Below are the effective electron mass and minimum direct gap of 9 crystals of three elements. The values come from RPBE calculations done in VASP, not from measurement. The relaxation of the structures was carried out with r2SCAN, before the calculations reported here. The column with the mean atomic mass needs no calculation, since the formula fixes it.

| crystal | structure | mean atomic mass (u) | electron mass (mₑ) | minimum direct gap (eV) |
|---|---|---|---|---|
| ScBN2 | R3m | 20.95 | 1.383 | 2.72 |
| La2Zr2O7 | Fd-3m | 52.02 | 1.181 | 4.10 |
| YNbO4 | Cmmm | 40.97 | 0.875 | 2.52 |
| LuNbO4 | Cmmm | 55.31 | 0.869 | 2.46 |
| LaNbO4 | Cmmm | 49.30 | 0.823 | 2.46 |
| K4ZnP2 | C222_1 | 40.53 | 0.270 | 1.36 |
| InBN2 | R3m | 38.41 | 0.173 | 0.91 |
| Zn2CdS3 | P3m1 | 56.56 | 0.171 | 1.62 |
| Ge3Sn3N8 | C2 | 49.01 | 0.127 | 0.75 |

As a rule, the effective electron mass tends to be larger where the minimum direct gap is larger. An example that does not fit is La2Zr2O7, whose minimum direct gap (4.10 eV) is larger than that of ScBN2 (2.72 eV), although its effective electron mass (1.181 mₑ) is smaller than that of ScBN2 (1.383 mₑ). The 4 crystals that contain oxygen have a mean minimum direct gap of 2.88 eV, the others one of 1.47 eV.